# Computed values for crystals of four elements: minimum direct gaps

GPAW was used with HSE06@PBE to calculate the minimum direct gaps of 8 crystals of four elements. The table gives the results. Keep in mind where the structures come from. They were relaxed earlier with PBEsol. A note on the mass column. No calculation is needed for it. It comes from the chemical formula alone.

| crystal | minimum direct gap (eV) | mean atomic mass (u) |
|---|---|---|
| LaBiSe2O (P4/nmm) | 0.9 | 104.37 |
| Ba2CdHgS4 (Pmn2_1) | 2.4 | 89.49 |
| NaSbTeSe (R3m) | 1.7 | 87.83 |
| CsRbPb2Cl6 (P4/mmm) | 2.5 | 84.55 |
| MgZn2CdSe4 (Cm) | 2.2 | 72.92 |
| NaInI2O6 (Pc) | 2.0 | 48.76 |
| LaMg2TaO6 (C2/m) | 4.9 | 46.45 |
| ZnAl4CdO8 (Cm) | 3.7 | 29.55 |

In this set, LaMg2TaO6 has the largest minimum direct gap: 4.9 eV. LaBiSe2O lies at the other end, with 0.9 eV. A rough rule holds in this set. A higher mean atomic mass tends to come with a smaller minimum direct gap. Treat it as a tendency only. The trend does not hold for every pair. Compare Ba2CdHgS4 with NaInI2O6. The mean atomic mass of Ba2CdHgS4 is 89.49 u, that of NaInI2O6 is 48.76 u. But the minimum direct gap of Ba2CdHgS4 is larger, at 2.4 eV against 2.0 eV. Compare two groups. Group one: the 3 crystals that contain selenium, with a mean minimum direct gap of 1.6 eV. Group two: the rest, with 3.1 eV.